VASP calculations with HSE06+D3(BJ) gave the band gaps of the 10 crystals that contain selenium set out in the table. These runs used structures relaxed previously with PBE. The mean atomic mass is not a calculated result. It follows directly from the formula.

```
crystal	structure	mean atomic mass (u)	band gap (eV)
MgZn3Se2S2	Pm	55.3	2.71
Mg2GeSe4	I-4	62.4	2.43
Zn6Se5S	P3m1	68.3	2.37
Mg2TeSe	P-6m2	63.8	1.88
MgHgGeSe4	I-4	87.6	1.65
ZnCdTeSe	P3m1	96.1	1.56
Mg3ZnHg2Se6	P3m1	84.4	1.32
Hg2GeSe4	I-4	112.8	1.19
Bi3SbTe5Se	Cm	146.6	0.90
Cd4Hg2Se5S	P3m1	106.5	0.72
```

By and large, the mean atomic mass falls as the band gap rises. Crystals whose band gap is larger tend to have a mean atomic mass that is lower. It does not hold for Zn6Se5S against Mg2TeSe: band gap 2.37 eV against 1.88 eV, but mean atomic mass 68.3 u against 63.8 u, so the mean atomic mass of Zn6Se5S is higher. Band gap runs from 0.72 eV for Cd4Hg2Se5S up to 2.71 eV for MgZn3Se2S2.